### Table of lattice parameter a, Poisson's ratio and density for crystals with the half-Heusler structure

Listed below are 9 crystals with the half-Heusler structure with their lattice parameter a, Poisson's ratio and density. These are calculated values, obtained with PET-OMAD-S in UPET.

\begin{tabular}{lrrr}
\hline
crystal & a (Å) & Poisson's ratio & density (g/cm³) \\
\hline
LiZnSb & 6.2953 & 0.2904 & 5.2 \\
CaAuBi & 6.8407 & 0.2784 & 9.3 \\
LiMgP & 5.9687 & 0.1894 & 1.9 \\
LuHgSn & 6.7799 & 0.4605 & 10.5 \\
HfNiSn & 6.0426 & 0.2601 & 10.7 \\
MgCuSb & 6.1604 & 0.2718 & 6.0 \\
TiPtGe & 5.9174 & 0.3333 & 10.1 \\
LiMgSb & 6.5934 & 0.2284 & 3.5 \\
LiMgAs & 6.1519 & 0.2294 & 3.0 \\
\hline
\end{tabular}

At 10.7 g/cm³, the density of HfNiSn is the highest in the table. That of LiMgP, at 1.9 g/cm³, is the lowest. There is a general tendency for the Poisson's ratio to be higher where the density is higher. An exception can be seen in HfNiSn, whose density (10.7 g/cm³) is higher than that of LiZnSb (5.2 g/cm³), while its Poisson's ratio (0.2601) is lower than that of LiZnSb (0.2904). LuHgSn and HfNiSn have nearly the same density (10.5 g/cm³ and 10.7 g/cm³) but clearly different values of Poisson's ratio (0.4605 and 0.2601). For LiMgP 1.9 g/cm³, LiMgAs 3.0 g/cm³, LiMgSb 3.5 g/cm³, in which one element is replaced by the next one down its group, the density rises each time. Of the crystals in the table, 4 contain lithium. Their mean density is 3.4 g/cm³, while that of the others is 9.3 g/cm³.